Crystals that contain oxygen, calculated volume per atom and density

Calculated values (SevenNet-l3i5, SevenNet) of the volume per atom and density are tabulated for 10 crystals that contain oxygen. Mean atomic masses are taken from the formulas, not from the calculations.

```
crystal,mean atomic mass (u),volume per atom (Å³),density (g/cm³)
KZnCO3F (P-6m2),26.2,13.066,3.331
Si3SnO8 (Pmmm),27.6,9.183,4.987
SiGe3O8 (R-3),31.2,8.599,6.018
Al3GaCu4O8 (C2/m),33.3,10.486,5.274
SiGe6O8 (P6_3mc),39.5,17.068,3.839
Mg4Ta2O9 (P-3c1),40.2,11.129,5.999
Zn3CdO4 (Pm-3m),46.6,11.227,6.888
SrTi2PbO6 (P-6m2),48.7,13.998,5.772
GaBiO3 (cubic perovskite),65.3,11.817,9.182
Hf2NbPb3O9 (P4/mmm),81.0,14.223,9.461
```

Hf2NbPb3O9 has the highest density (9.461 g/cm³) and KZnCO3F the lowest density (3.331 g/cm³). Crystals with a higher mean atomic mass mostly have a higher density as well. Against the tendency, the density of SiGe6O8 is lower than that of SiGe3O8 (3.839 g/cm³ against 6.018 g/cm³), although SiGe6O8 has the higher mean atomic mass (39.5 u against 31.2 u). SiGe6O8 has the heavier atoms but is the less dense of the two, because its atoms take up more room: a volume per atom of 17.068 Å³ against 8.599 Å³ for SiGe3O8. Density is the mean atomic mass divided by the volume per atom, so this accounts for the difference.